# Calculated values of estimated Vickers hardness, longitudinal speed of sound, transverse speed of sound and density for a set of crystals that contain aluminium

Here you will find 11 crystals that contain aluminium together with their estimated Vickers hardness, longitudinal speed of sound, transverse speed of sound and density. Every value comes from a PET-OMAD-S calculation run in UPET.

| crystal | structure | estimated Vickers hardness (GPa) | longitudinal speed of sound (km/s) | transverse speed of sound (km/s) | density (g/cm³) |
|---|---|---|---|---|---|
| AlGaIn4N6 | Cm | 10.22 | 6.11 | 3.248 | 6.380 |
| Al6SbAs2P3 | P3m1 | 5.08 | 5.97 | 3.224 | 3.234 |
| Al6Sb3AsP2 | Pmm2 | 4.82 | 5.34 | 2.941 | 3.690 |
| AlGaIn4As2P4 | Cm | 4.80 | 4.79 | 2.602 | 4.694 |
| AlGa5As6 | Cm | 5.40 | 4.77 | 2.670 | 5.017 |
| Al4Ga4Sb6PN | I-42m | 4.38 | 4.47 | 2.442 | 4.865 |
| Al2GaInB2Sb6 | C2 | 4.32 | 4.29 | 2.317 | 5.337 |
| AlGa7Sb2As6 | R3 | 4.89 | 4.19 | 2.390 | 5.674 |
| AlIn2Sb2P | I-4m2 | 3.72 | 4.09 | 2.223 | 4.989 |
| Al2GaIn2Sb4As | C2 | 3.67 | 3.98 | 2.180 | 5.113 |
| AlIn4Sb5 | Imm2 | 3.17 | 3.56 | 1.963 | 5.445 |

Among the crystals in the table, AlGaIn4N6 has the highest longitudinal speed of sound at 6.11 km/s, and AlIn4Sb5 has the lowest at 3.56 km/s. On the whole, transverse speed of sound and longitudinal speed of sound rise together here: a higher transverse speed of sound usually comes with a higher longitudinal speed of sound. An example that goes the other way: the transverse speed of sound of AlGa5As6 (2.670 km/s) is higher than that of AlGaIn4As2P4 (2.602 km/s), and still AlGa5As6 has a lower longitudinal speed of sound, 4.77 km/s compared with 4.79 km/s. If you split the table, the 8 crystals that contain antimony come to a mean longitudinal speed of sound of 4.49 km/s, compared with 5.22 km/s for the rest.